## Calculated longitudinal speed of sound, mean nearest-neighbour distance and transverse speed of sound for crystals of three elements

For 17 crystals of three elements, the longitudinal speed of sound, mean nearest-neighbour distance and transverse speed of sound were computed at the SevenNet-l3i5 level with SevenNet. The table gives the results.

```json
[
  {"crystal": "Cs2MoCl6 (Fm-3m)", "longitudinal speed of sound (km/s)": 2.22, "mean nearest-neighbour distance (Å)": 2.70, "transverse speed of sound (km/s)": 1.1},
  {"crystal": "RbNbSe3 (Amm2)", "longitudinal speed of sound (km/s)": 3.54, "mean nearest-neighbour distance (Å)": 2.70, "transverse speed of sound (km/s)": 1.6},
  {"crystal": "NiPt2Ir2 (C2/m)", "longitudinal speed of sound (km/s)": 4.26, "mean nearest-neighbour distance (Å)": 2.63, "transverse speed of sound (km/s)": 2.1},
  {"crystal": "MnRu5Sn6 (C2/m)", "longitudinal speed of sound (km/s)": 4.40, "mean nearest-neighbour distance (Å)": 2.66, "transverse speed of sound (km/s)": 2.0},
  {"crystal": "Si3Ge11Sn2 (Pm)", "longitudinal speed of sound (km/s)": 4.43, "mean nearest-neighbour distance (Å)": 2.48, "transverse speed of sound (km/s)": 2.4},
  {"crystal": "SiGe2Sn (P-4m2)", "longitudinal speed of sound (km/s)": 4.53, "mean nearest-neighbour distance (Å)": 2.49, "transverse speed of sound (km/s)": 2.3},
  {"crystal": "FeNiPt2 (P2/m)", "longitudinal speed of sound (km/s)": 4.68, "mean nearest-neighbour distance (Å)": 2.66, "transverse speed of sound (km/s)": 2.1},
  {"crystal": "SrCd2F6 (P-3m1)", "longitudinal speed of sound (km/s)": 4.75, "mean nearest-neighbour distance (Å)": 2.38, "transverse speed of sound (km/s)": 2.2},
  {"crystal": "Y6Al2N (Fm-3m)", "longitudinal speed of sound (km/s)": 4.79, "mean nearest-neighbour distance (Å)": 2.58, "transverse speed of sound (km/s)": 2.0},
  {"crystal": "TiVGe4 (F222)", "longitudinal speed of sound (km/s)": 5.12, "mean nearest-neighbour distance (Å)": 2.62, "transverse speed of sound (km/s)": 2.7},
  {"crystal": "MnCoNi6 (Amm2)", "longitudinal speed of sound (km/s)": 5.75, "mean nearest-neighbour distance (Å)": 2.47, "transverse speed of sound (km/s)": 3.1},
  {"crystal": "W3Si5Ge (Cm)", "longitudinal speed of sound (km/s)": 5.87, "mean nearest-neighbour distance (Å)": 2.62, "transverse speed of sound (km/s)": 3.1},
  {"crystal": "AlInO3 (R-3c)", "longitudinal speed of sound (km/s)": 6.41, "mean nearest-neighbour distance (Å)": 1.96, "transverse speed of sound (km/s)": 3.1},
  {"crystal": "TaV3B4 (P-1)", "longitudinal speed of sound (km/s)": 7.62, "mean nearest-neighbour distance (Å)": 2.03, "transverse speed of sound (km/s)": 4.4},
  {"crystal": "HfTi3N4 (Pm-3m)", "longitudinal speed of sound (km/s)": 7.70, "mean nearest-neighbour distance (Å)": 2.17, "transverse speed of sound (km/s)": 4.2},
  {"crystal": "Al3InN4 (P-43m)", "longitudinal speed of sound (km/s)": 8.15, "mean nearest-neighbour distance (Å)": 1.95, "transverse speed of sound (km/s)": 4.6},
  {"crystal": "Ti4NbN5 (C2/m)", "longitudinal speed of sound (km/s)": 9.01, "mean nearest-neighbour distance (Å)": 2.12, "transverse speed of sound (km/s)": 4.7}
]
```

The longitudinal speed of sound and the transverse speed of sound tend to move together. Where the longitudinal speed of sound is higher, the transverse speed of sound is mostly higher too. Y6Al2N and Si3Ge11Sn2 go against this tendency. Y6Al2N has the higher longitudinal speed of sound (4.79 km/s against 4.43 km/s), yet its transverse speed of sound, 2.0 km/s, is lower than that of Si3Ge11Sn2, 2.4 km/s. Among the 4 crystals that contain nitrogen, the transverse speed of sound averages 3.9 km/s. Outside this group the average is 2.5 km/s. At the top of the transverse speed of sound range stands Ti4NbN5 with 4.7 km/s. At the bottom stands Cs2MoCl6 with 1.1 km/s.